### Computed band gaps for crystals of space group R-3m

The table holds 7 crystals of space group R-3m. It lists their band gaps. GPAW was used to compute these with revPBE. The crystal structures were relaxed beforehand with LDA. The mean atomic mass is a property of the formula. The calculations do not produce it.

| crystal | band gap (eV) | mean atomic mass (u) |
|---|---|---|
| Li2BrCl | 5.57 | 32 |
| Na2BrCl | 4.82 | 40 |
| BaSrZnMoO6 | 2.08 | 48 |
| Ag2BrCl | 0.81 | 83 |
| Cu2BrCl | 0.36 | 61 |
| ZrTaC2 | 0.00 | 74 |
| Au2BrCl | 0.00 | 127 |

The mean atomic mass mostly falls as the band gap grows. A few crystals may break this pattern. An exception: Ag2BrCl has a band gap of 0.81 eV, above the 0.36 eV of Cu2BrCl. Its mean atomic mass, 83 u, is higher than the 61 u of Cu2BrCl. Only one element differs along Cu2BrCl 0.36 eV, Ag2BrCl 0.81 eV, Au2BrCl 0.00 eV. It moves down its group. The band gap does not follow a single direction.